### Debye temperature and minimum optical phonon frequency of crystals of space group Imm2 that contain nitrogen

Listed below are the Debye temperature and minimum optical phonon frequency of 9 crystals of space group Imm2 that contain nitrogen. The values were calculated with MACE 0.3.16 at the MACE-MPA-0+D3(BJ) level.

| crystal | elastic Debye temperature (K) | min. optical phonon at Γ (cm⁻¹) |
|---|---|---|
| YScInN3 | 603.39 | 127.0 |
| AlGa2N3 | 658.75 | 160.1 |
| TaNbN2 | 564.94 | 136.7 |
| Ge3Sn3N8 | 552.56 | 108.1 |
| Al3PN2 | 699.36 | 191.6 |
| Al2B3PN4 | 955.95 | 181.3 |
| ScGa2N3 | 514.79 | 137.0 |
| Zr3Ge3N8 | 475.19 | 74.0 |
| Ga2InN3 | 491.86 | 116.6 |

In most cases, the Debye temperature is higher where the minimum optical phonon frequency is higher. This tendency is not followed by ScGa2N3 and YScInN3. Although the minimum optical phonon frequency of ScGa2N3 is higher (137.0 cm⁻¹ against 127.0 cm⁻¹), its Debye temperature of 514.79 K is lower than the 603.39 K of YScInN3. The upper end of the minimum optical phonon frequency range is occupied by Al3PN2 (191.6 cm⁻¹) and the lower end by Zr3Ge3N8 (74.0 cm⁻¹).